## Volume per atom, minimum direct gap and density across crystals that contain tin

Below are volume per atom, minimum direct gap and density of 12 crystals that contain tin. None of the values is measured. They were computed in VASP with r2SCAN. Mean atomic mass comes from the chemical formula, not from the calculations. These are calculated crystals. Some have not been made and exist only on paper. The calculations do not show which can be.

```
crystal     structure  mean atomic mass (u)  volume per atom (Å³)  minimum direct gap (eV)  density (g/cm³)
TiSnO3           Imma                 42.91                12.069                     0.83              5.9
ZrSnO4           Cmmm                 45.66                12.559                     2.81              6.0
SrCaSn2O6       Fm-3m                 46.11                13.243                     2.35              5.8
Sr2HfSnO6        C2/m                 56.84                13.455                     4.99              7.0
ZnSn2O3          C2/m                 58.47                16.226                     1.99              6.0
Ba3ZrSn2O9       Cmmm                 58.98                14.387                     3.19              6.8
Sn2SeS3          Imm2                 68.76                24.550                     1.05              4.7
ZrSn2Pb3O9         Cm                 72.95                14.144                     3.56              8.6
GeSnSe4           I-4                 84.54                30.311                     1.84              4.6
Be2GeSnSb4        I-4                 87.05                26.874                     0.48              5.4
Sn2SeS         P4/nmm                 87.11                27.746                     0.82              5.2
SnSe2           Fd-3m                 92.22                27.248                     0.80              5.6
```

At the top of the minimum direct gap range is Sr2HfSnO6, with 4.99 eV. At the bottom is Be2GeSnSb4, with 0.48 eV. The minimum direct gap and the density tend to rise together. Crystals with a larger minimum direct gap mostly have a higher density. Compare GeSnSe4 with SnSe2. The minimum direct gap of GeSnSe4 is larger, at 1.84 eV against 0.80 eV. The density of GeSnSe4 is lower, at 4.6 g/cm³ against 5.6 g/cm³. This breaks the trend. Another departure involves Sn2SeS3 and Be2GeSnSb4. With 1.05 eV, Sn2SeS3 exceeds the 0.48 eV of Be2GeSnSb4 in minimum direct gap. The density of Sn2SeS3 still does not follow. At 4.7 g/cm³, it is lower than the 5.4 g/cm³ of Be2GeSnSb4. Of the crystals listed, 7 contain oxygen. On average, their minimum direct gap is 2.82 eV. For the others it is 1.00 eV.